For 8 crystals that contain strontium, we calculated the density and volume per atom. The calculations used PBE and were carried out in SIESTA. The mean atomic mass needs no simulation. Each formula determines it.

| crystal | mean atomic mass (u) | density (g/cm³) | volume per atom (Å³) |
|---|---|---|---|
| SrLi4TeC (R3m) | 36.4 | 3.290 | 18.39 |
| SrZrSi2Ge2 (Imm2) | 63.4 | 4.841 | 21.74 |
| Sr2AgO4 (I4/mmm) | 49.6 | 5.420 | 15.19 |
| Sr2ZrSnO6 (P4/mmm) | 48.1 | 5.583 | 14.31 |
| Sr2TiRuO6 (I4/m) | 42.0 | 5.688 | 12.27 |
| SrCdO2 (P4/mmm) | 58.0 | 6.156 | 15.65 |
| SrAg2 (Imma) | 101.1 | 6.534 | 25.70 |
| SrPd2Sb2 (I4/mmm) | 108.8 | 7.329 | 24.65 |

As a rule, the mean atomic mass is higher where the volume per atom is larger. SrLi4TeC and Sr2AgO4 go against this tendency. SrLi4TeC has the larger volume per atom, 18.39 Å³ against 15.19 Å³. Yet its mean atomic mass is lower, 36.4 u against 49.6 u. Crystals that contain oxygen number 4 here. They have a mean volume per atom of 14.36 Å³, while the others have one of 22.62 Å³.